For 20 crystals that contain oxygen, the volume per atom and band gap come from calculations with PBE in VASP 6.6.1. The table collects them.

```
crystal            structure  volume per atom (Å³)  band gap (eV)
Ta3NbO8                 P2/m                  12.0          0.000
BaCo2AsPO8                R3                  13.1          0.000
BaYFeCuO5               P4mm                  13.2          0.000
LiMgOs2O6                R32                  10.5          0.000
NdGaO3      cubic perovskite                  11.7          0.000
Li2TaOsO6                 R3                  10.6          0.000
Li3NbV3O8               R-3m                  10.1          0.000
GeSn3O4               P4/mmm                  16.2          0.000
HfNbGe2O8               C222                  12.9          0.000
NaCuO                 I4/mmm                  15.7          1.229
Sr2NbBiO6               Pmm2                  17.5          1.537
HfSn3O8                 Cmmm                  12.7          1.623
BaCeO2F2                 R3m                  16.9          1.868
SiGe3O8                 Imm2                   9.3          1.875
GdNbO4                  Cmmm                  13.9          2.145
HfSiGeSnO8                P2                  10.5          2.343
BaLiLuTeO6             F-43m                  12.6          2.848
TaAlO4                  Pbcn                  10.3          3.290
HfTi3O8                 P3m1                  26.1          3.406
Cs2CdSe2O6              R-3m                  19.8          3.437
```

The data give no clear trend between the volume per atom and the band gap. LiMgOs2O6 and TaAlO4 have nearly the same volume per atom, 10.5 Å³ and 10.3 Å³. Their band gaps differ clearly, with 0.000 eV against 3.290 eV. Band gaps from PBE are usually smaller than measured ones.